Computed lattice parameter a, maximum atomic spin moment and band gap on the k-point mesh for crystals of space group Fm-3m that contain fluorine

Below are 10 crystals of space group Fm-3m that contain fluorine with their lattice parameter a, maximum atomic spin moment and band gap on the k-point mesh, calculated with PBE+U using VASP. Gaps under 0.1 eV are given as zero.

| crystal | a (Å) | max. spin moment of an atom (μB) | gap on the k-point mesh (eV) |
|---|---|---|---|
| KGd3F10 | 11.90 | 6.8 | 6.69 |
| Rb3GdF6 | 9.80 | 6.8 | 5.47 |
| Ti3MnO4F6 | 10.32 | 4.7 | 2.64 |
| KTl2FeF6 | 9.02 | 4.4 | 4.11 |
| Cs2TlFeF6 | 9.38 | 4.4 | 3.20 |
| Cs2KCrF6 | 9.18 | 2.9 | 4.26 |
| KCrTl2F6 | 9.00 | 2.9 | 3.75 |
| Zr3CoO4F6 | 10.82 | 2.8 | 2.65 |
| K2LiNiF6 | 8.06 | 2.3 | 2.34 |
| Tl3NiF6 | 8.85 | 1.8 | 0.00 |

Ordering the crystals by rising maximum atomic spin moment puts them roughly in order of rising band gap on the k-point mesh too. Ti3MnO4F6 and Cs2KCrF6 go against this. Ti3MnO4F6 has the larger maximum atomic spin moment (4.7 μB against 2.9 μB), yet its band gap on the k-point mesh is smaller (2.64 eV against 4.26 eV).